**Ionisation energy, minimum direct gap and electron affinity of films with (100) faces**

This covers 18 films with (100) faces. For each one the table gives ionisation energy, minimum direct gap and electron affinity, calculated with SCAN in VASP 6.6.1. The structures were relaxed first, with PBE. These calculations used them as they were.

\begin{tabular}{lrrrrr}
\hline
crystal & crystal structure & film & ionisation energy (eV) & minimum direct gap (eV) & electron affinity (eV) \\
\hline
HfO2(100) & P4\_2/mnm & 12.1 Å & 8.11 & 4.4 & 3.790 \\
BaBrCl(100) & P4/nmm & 12.3 Å & 7.62 & 5.2 & 2.373 \\
SnPbSe2(100) & P4/nmm & 4.3 Å & 4.94 & 1.6 & 3.426 \\
Al2O3(100) & C2/m & 17.4 Å & 7.21 & 5.2 & 2.260 \\
Na3HF2(100) & C2/m & 10.0 Å & 4.73 & 4.2 & 0.580 \\
GaIn4As5(100) & Imm2 & 8.6 Å & 5.11 & 1.0 & 4.087 \\
Sc2GeTe4(100) & I-4m2 & 8.9 Å & 4.86 & 0.7 & 4.198 \\
Si5Ge2C(100) & I-4 & 5.3 Å & 5.07 & 0.9 & 4.343 \\
CaMgH4(100) & P2\_1/m & 5.8 Å & 6.00 & 3.6 & 2.811 \\
Si2Sn(100) & C2/m & 12.3 Å, H-capped & 4.62 & 0.8 & 3.797 \\
ZrHfO4(100) & I-4m2 & 8.1 Å & 7.06 & 4.8 & 2.663 \\
Ga2O3(100) & – & 12 Å, Ga at the surface & 7.40 & 2.5 & 4.882 \\
ZrO2(100) & P4\_2/mnm & 9.8 Å & 7.94 & 4.4 & 3.564 \\
LiBeAs(100) & P4/nmm & 11.3 Å & 4.39 & 2.0 & 2.824 \\
SnSiO4(100) & P-42\_1m & 9.1 Å & 7.77 & 2.3 & 5.479 \\
In2SeS(100) & Pmn2\_1 & 4.1 Å & 5.82 & 1.5 & 4.499 \\
SiO2(100) & rutile & 16.9 Å & 9.02 & 5.3 & 3.750 \\
Si5Ge(100) & Imm2 & 5.8 Å, H-capped & 5.04 & 1.7 & 3.309 \\
\hline
\end{tabular}

Crystals with a higher ionisation energy mostly have a larger minimum direct gap as well. It's a tendency, not a rule. In2SeS(100) and Na3HF2(100) go against this. In2SeS(100) has the higher ionisation energy of the two (5.82 eV against 4.73 eV), but its minimum direct gap is smaller: 1.5 eV against 4.2 eV.